For 6 crystals of space group R3m that contain arsenic, the effective electron mass, band gap and mean nearest-neighbour distance given below were calculated with PBE using VASP.

```
crystal    electron mass (mₑ)  band gap (eV)  mean nearest-neighbour distance (Å)
Al7Sb5As2                 0.1           0.34                                2.603
Al7Sb3As4                 0.1           0.47                                2.536
Al5Sb2As3                 0.1           0.48                                2.525
Al3InAs4                  0.1           0.77                                2.498
Al3InAs3P                 0.1           0.90                                2.475
Al8AsP7                   0.3           1.28                                2.388
```

Among these crystals the band gap is largest for Al8AsP7 (1.28 eV) and smallest for Al7Sb5As2 (0.34 eV). Ranked by band gap and by mean nearest-neighbour distance, the crystals stand in exactly opposite sequences. The 3 crystals that contain antimony have a mean band gap of 0.43 eV, the others one of 0.98 eV.

Measured band gaps are usually larger than those obtained with PBE.